### Computed change in volume per atom and distance to the site's neighbours of bromine-doped crystals

The following table summarizes calculated change in volume per atom and distance to the site's neighbours for 14 bromine-doped crystals. The calculations employed r2SCAN as implemented in VASP 6.6.1.

```json
[
  {"crystal": "MgO2", "crystal structure": "Pa-3", "defect": "Br-doped, cell of 48 atoms", "change in volume (%)": 4.363, "mean distance to neighbours (Å)": 2.2003},
  {"crystal": "RuO2", "crystal structure": "P4_2/mnm", "defect": "Br-doped, cell of 24 atoms", "change in volume (%)": 5.690, "mean distance to neighbours (Å)": 2.2982},
  {"crystal": "Ag2HgSiSe2S2", "crystal structure": "C2", "defect": "Br-doped, cell of 32 atoms", "change in volume (%)": 3.470, "mean distance to neighbours (Å)": 2.3037},
  {"crystal": "AlN", "crystal structure": "wurtzite", "defect": "Br-doped, cell of 72 atoms", "change in volume (%)": 2.797, "mean distance to neighbours (Å)": 2.4500},
  {"crystal": "RuS2", "crystal structure": "Pa-3", "defect": "Br-doped, cell of 24 atoms", "change in volume (%)": 2.025, "mean distance to neighbours (Å)": 2.4826},
  {"crystal": "PbO2", "crystal structure": "P4_2/mnm", "defect": "Br-doped, cell of 24 atoms", "change in volume (%)": 6.547, "mean distance to neighbours (Å)": 2.6876},
  {"crystal": "CdHClO", "crystal structure": "P6_3mc", "defect": "Br-doped, cell of 32 atoms", "change in volume (%)": 1.240, "mean distance to neighbours (Å)": 2.7671},
  {"crystal": "GaSb", "crystal structure": "zinc blende", "defect": "Br-doped, cell of 32 atoms", "change in volume (%)": 1.835, "mean distance to neighbours (Å)": 2.8102},
  {"crystal": "MgTe", "crystal structure": "wurtzite", "defect": "Br-doped, cell of 36 atoms", "change in volume (%)": 0.088, "mean distance to neighbours (Å)": 2.8116},
  {"crystal": "SrO", "crystal structure": "rock salt", "defect": "Br-doped, cell of 32 atoms", "change in volume (%)": 4.199, "mean distance to neighbours (Å)": 2.8535},
  {"crystal": "ZnCd5Te5Se", "crystal structure": "P3m1", "defect": "Br-doped, cell of 36 atoms", "change in volume (%)": 0.519, "mean distance to neighbours (Å)": 2.9030},
  {"crystal": "Cd4TeS3", "crystal structure": "P-43m", "defect": "Br-doped, cell of 32 atoms", "change in volume (%)": 2.477, "mean distance to neighbours (Å)": 2.9228},
  {"crystal": "Zr6FeTe2", "crystal structure": "P-62m", "defect": "Br-doped, cell of 27 atoms", "change in volume (%)": -0.907, "mean distance to neighbours (Å)": 2.9828},
  {"crystal": "TlCl", "crystal structure": "Cmcm", "defect": "Br-doped, cell of 24 atoms", "change in volume (%)": 1.017, "mean distance to neighbours (Å)": 3.2561}
]
```

The change in volume per atom generally runs counter to the distance to the site's neighbours, being smaller in crystals whose distance to the site's neighbours is larger. This tendency is not without exceptions. Although Br-doped SrO has the larger distance to the site's neighbours (2.8535 Å against 2.4826 Å for Br-doped RuS2), its change in volume per atom of 4.199 % is larger than that of Br-doped RuS2, 2.025 %.